### Computed lattice parameter a, maximum zone-centre phonon frequency without LO shift and minimum optical phonon frequency for crystals of space group P-4m2 that contain selenium

Here we look at 10 crystals of space group P-4m2 that contain selenium. For each one, the lattice parameter a, maximum zone-centre phonon frequency without LO shift and minimum optical phonon frequency were computed with SevenNet-0, using SevenNet 0.13.0, and the results are collected in the table.

```
crystal      a (Å)  max. phonon at Γ, no LO shift (cm⁻¹)  min. optical phonon at Γ (cm⁻¹)
HfSiSe4      4.414                                283.44                            40.00
GaIn2Cu3Se6  4.108                                227.70                            31.34
Li2NbSe2     4.105                                413.48                            62.63
Zr2HfTiSe8   4.601                                190.59                            30.10
ZrHf3Se8     4.619                                188.20                            23.36
LuTaSe4      4.566                                224.99                            44.83
Cd2SeS       4.293                                230.77                            49.75
Li2TaSe2     3.935                                484.00                            60.59
Al3CuAs2Se2  3.998                                358.82                            56.09
MgZnSe2      4.142                                265.42                            77.11
```

There is a tendency here, though not a strict law. A higher maximum zone-centre phonon frequency without LO shift generally goes with a smaller lattice parameter a. HfSiSe4 and GaIn2Cu3Se6 run against this tendency. HfSiSe4 has the higher maximum zone-centre phonon frequency without LO shift of the two (283.44 cm⁻¹ and 227.70 cm⁻¹), while its lattice parameter a is larger (4.414 Å and 4.108 Å). Splitting the table helps here. Crystals that contain hafnium, 3 in all, average 4.545 Å in lattice parameter a, and the rest average 4.164 Å. Of all the crystals listed, ZrHf3Se8 has the largest lattice parameter a and Li2TaSe2 the smallest lattice parameter a, with 4.619 Å and 3.935 Å.